### Formation energy and mean nearest-neighbour distance of crystals that contain indium

For 6 crystals that contain indium, the table reports formation energy and mean nearest-neighbour distance as obtained from calculations with SevenNet-0. These calculations were carried out in SevenNet. Mean atomic masses are fixed by the composition. They do not depend on the calculations.

\begin{tabular}{lrrrr}
\hline
crystal & structure & formation energy (eV/atom) & mean nearest-neighbour distance (Å) & mean atomic mass (u) \\
\hline
AlGa2InPN3 & Pm & -0.2708 & 2.0283 & 44 \\
InCuSnO4 & Imma & -1.2078 & 2.0736 & 52 \\
AlIn2Sb3 & I-4m2 & -0.1322 & 2.7954 & 104 \\
In5As3P2 & R3m & -0.2203 & 2.6091 & 86 \\
In4Co3Ni3AgPd & Pm & 0.0816 & 2.5158 & 86 \\
GaInSbP & Pmn2\_1 & -0.1754 & 2.5288 & 84 \\
\hline
\end{tabular}

Where the formation energy is higher, the mean atomic mass is usually higher as well. AlGa2InPN3 runs against this tendency when compared with InCuSnO4. Its formation energy is higher, with -0.2708 eV/atom as opposed to -1.2078 eV/atom. Its mean atomic mass, however, is lower, with 44 u as opposed to 52 u. Across the table, the formation energy is highest for In4Co3Ni3AgPd and lowest for InCuSnO4. The two values are 0.0816 eV/atom and -1.2078 eV/atom.